## Crystals of space group C2/m: calculated mean nearest-neighbour distance and density of states near the Fermi level

I calculated mean nearest-neighbour distance and density of states near the Fermi level for 13 crystals of space group C2/m with PBEsol, using VASP 6.6.1. The results are collected in the table below.

```
crystal    mean nearest-neighbour distance (Å)  DOS within 0.2 eV of the Fermi level (states/eV per atom)
Al3Ni2Cu3                               2.4009                                                       0.34
Ta6Mo                                   2.7719                                                       1.09
Ag3AuSn4                                2.7917                                                       0.36
Ti2WMoC4                                2.1472                                                       0.33
CdPd2Pt                                 2.7667                                                       0.87
Zr2HfMoN4                               2.1996                                                       0.21
Ni3Sn2Sb2                               2.5745                                                       0.42
TiW3                                    2.6993                                                       0.68
GaInAu2O4                               2.0382                                                       0.14
Zr4HfN5                                 2.2494                                                       0.32
CrFe4                                   2.4134                                                       0.93
Ni3Te4                                  2.5816                                                       0.56
SrEuGa8                                 2.6794                                                       0.35
```

- The mean nearest-neighbour distance and the density of states near the Fermi level tend to rise together: a larger mean nearest-neighbour distance usually comes with a higher density of states near the Fermi level.
- An exception is Ag3AuSn4: its mean nearest-neighbour distance (2.7917 Å) is larger than that of CrFe4 (2.4134 Å), yet its density of states near the Fermi level (0.36 states/eV per atom) is lower than that of CrFe4 (0.93 states/eV per atom).
- The mean nearest-neighbour distance hardly separates Al3Ni2Cu3 from CrFe4 (2.4009 Å against 2.4134 Å). The density of states near the Fermi level, however, does: 0.34 states/eV per atom for Al3Ni2Cu3, 0.93 states/eV per atom for CrFe4.